The table lists the density and Fermi velocity of 13 crystals that contain yttrium, which we calculate with PBEsol in CP2K.

```
crystal           density (g/cm³)  mean Fermi velocity (×10⁵ m/s)
YGa2 (P6/mmm)               6.223                             6.4
YNbPt2 (Amm2)              12.557                             3.3
LiY2Ru (Heusler)            5.785                             4.6
YAg2 (I4/mmm)               8.136                             5.8
YS (rock salt)              4.943                             9.4
YTaPt2 (Amm2)              14.587                             3.7
YNb (R-3m)                  6.689                             4.8
YZrPt2 (Amm2)              11.859                             3.9
YNbCoAu (Amm2)              9.934                             3.4
LuYMgOs (F-43m)             9.588                             4.7
YGe (Cmcm)                  5.950                             4.7
YIn (CsCl type)             6.605                             4.3
YNb (CsCl type)             6.693                             3.7
```

The density is highest for YTaPt2, at 14.587 g/cm³, and lowest for YS, at 4.943 g/cm³. Crystals with a higher density mostly have a lower Fermi velocity. The tendency does not hold for YAg2 and LiY2Ru. Although YAg2 has the higher density of the two, 8.136 g/cm³ against 5.785 g/cm³, its Fermi velocity of 5.8 ×10⁵ m/s is higher than the 4.6 ×10⁵ m/s of LiY2Ru.